**Crystals of space group Pm and their calculated density and mean nearest-neighbour distance**

The table lists the density and mean nearest-neighbour distance of 11 crystals of space group Pm, as calculated with PBEsol in GPAW. No calculation is required for the mean atomic mass, which is determined by the formula.

| crystal | mean atomic mass (u) | density (g/cm³) | mean nearest-neighbour distance (Å) |
|---|---|---|---|
| Si3Ge3N8 | 30 | 4.264 | 1.77 |
| CdSnH2O4 | 37 | 6.152 | 1.42 |
| Si4Ge3C | 43 | 3.887 | 2.20 |
| Ti2NiPdSi4 | 47 | 5.581 | 2.41 |
| TaNbO5 | 51 | 6.112 | 1.91 |
| Ta3Al3N8 | 53 | 6.584 | 1.90 |
| Zr3HfS8 | 59 | 4.997 | 2.55 |
| Ti4IrW3Si8 | 72 | 8.502 | 2.48 |
| PdPtIr2Si4 | 100 | 11.459 | 2.41 |
| Cd3HgSe4 | 107 | 6.263 | 2.63 |
| Cs4Hg2Te3S | 135 | 5.084 | 2.99 |

Crystals with a larger mean nearest-neighbour distance tend to have a higher mean atomic mass as well. An exception is formed by Si4Ge3C and Ta3Al3N8: the mean nearest-neighbour distance of Si4Ge3C (2.20 Å) is larger than that of Ta3Al3N8 (1.90 Å), yet its mean atomic mass (43 u) is lower than that of Ta3Al3N8 (53 u). The mean nearest-neighbour distance ranges from 1.42 Å for CdSnH2O4 to 2.99 Å for Cs4Hg2Te3S.